For 8 films with (100) faces, surface energy and mean nearest-neighbour distance were calculated with PBE in VASP 6.6.1. The table sums up what came out.

```
crystal          crystal structure    film  surface energy (J/m²)  mean nearest-neighbour distance (Å)
ZnSnO3(100)                   C2/m   6.3 Å                  0.554                               1.9807
FeCoPd(100)                   I4mm   4.2 Å                  1.818                               2.4128
TiIrSi2(100)                Pmn2_1   5.9 Å                  1.375                               2.4732
WO3(100)                    P4/ncc   5.3 Å                  0.758                               1.7781
ZrTiPt2Si2(100)             Pmn2_1   5.8 Å                  2.177                               2.5063
TiGeO4(100)                   Cmmm  16.2 Å                  0.514                               1.8871
Ti2PdPtSi2(100)             Pmn2_1   3.8 Å                  1.979                               2.5052
Al5Ag(100)                    C2/m  21.2 Å                  0.835                               2.8371
```

- Of all the crystals listed, Al5Ag(100) has the largest mean nearest-neighbour distance (2.8371 Å) and WO3(100) the smallest (1.7781 Å).
- Sorting by mean nearest-neighbour distance mostly sorts by surface energy as well: crystals with a larger mean nearest-neighbour distance generally show a higher surface energy.
- Compare Al5Ag(100) with FeCoPd(100): Al5Ag(100) has the larger mean nearest-neighbour distance, 2.8371 Å against 2.4128 Å, and still its surface energy is lower, 0.835 J/m² against 1.818 J/m².
- Close mean nearest-neighbour distance values do not guarantee close surface energy values. TiIrSi2(100) and ZrTiPt2Si2(100) sit at 2.4732 Å and 2.5063 Å for mean nearest-neighbour distance, but at 1.375 J/m² and 2.177 J/m² for surface energy.